Below are 13 crystals of four elements with their band gap and effective electron mass. The values come from calculations with SCAN, run in VASP. Before these calculations, all crystal structures had been relaxed with PBEsol. The mean atomic mass is fixed by the formula. It is not an output of the calculations.

```
crystal      structure  mean atomic mass (u)  band gap (eV)  electron mass (mₑ)
Mg2Pb3SeS4         R3m                 87.74           0.52                0.35
GaIn2BN4          P3m1                 45.78           0.66                0.13
MgCd4Te2Se3        R3m                 96.61           0.70                0.11
RbLaHf2S6       P4/mmm                 77.37           0.71                0.28
Rb2Sn2BrCl5       Cmmm                 66.55           0.87                0.21
AlGa3In2N6          Cm                 45.82           1.26                0.15
ScGaInN3          P3m1                 45.25           2.06                0.40
Zn2Al3GaO8          Cm                 29.24           2.85                0.33
ZrHf2Pb3O9        Amm2                 80.92           2.98                0.34
ZrSn2Pb3O9        Amm2                 72.95           3.07                0.47
Li2TaNbO6          R-3                 38.37           3.28                0.64
Si2SnCO8         P-4m2                 26.24           3.74                0.74
K2BiSbF12         Cmmm                 39.81           3.80                2.18
```

Where the band gap is larger, the effective electron mass is mostly larger as well. Compare AlGa3In2N6 and Mg2Pb3SeS4. The band gap is larger for AlGa3In2N6 (1.26 eV) than for Mg2Pb3SeS4 (0.52 eV). The effective electron mass is smaller for AlGa3In2N6 (0.15 mₑ) than for Mg2Pb3SeS4 (0.35 mₑ). At 2.18 mₑ, the effective electron mass of K2BiSbF12 is the largest here. The effective electron mass of MgCd4Te2Se3, 0.11 mₑ, is the smallest. Whether every crystal here can be made is not shown by such calculations. Some exist only on paper.